## Density and volume per atom across crystals that contain indium

Below are 10 crystals that contain indium with their density and volume per atom, each calculated with PET-OMat-S+D3(BJ) using UPET.

| crystal | structure | density (g/cm³) | volume per atom (Å³) |
|---|---|---|---|
| Al2GaInN4 | P-42m | 5.1 | 11.9 |
| GaIn2N3 | Cmc2_1 | 6.7 | 14.2 |
| InO | I4/mmm | 5.8 | 18.6 |
| Al2GaInS6 | Cm | 3.6 | 19.9 |
| AlGaIn3As3N2 | Cm | 5.7 | 20.1 |
| Ga4InAs2P3 | P1 | 4.8 | 22.2 |
| AlGa2InSe4 | P3m1 | 4.8 | 25.7 |
| Ga2In2Se3S | P3m1 | 5.1 | 26.1 |
| GaInAg2Se4 | I-4 | 5.7 | 26.2 |
| In2IBr | Amm2 | 5.4 | 33.8 |

Density and volume per atom show no clear relation in this table. For mass in u and volume per atom in Å³, density in g/cm³ is 1.6605 times the mean atomic mass divided by the volume per atom.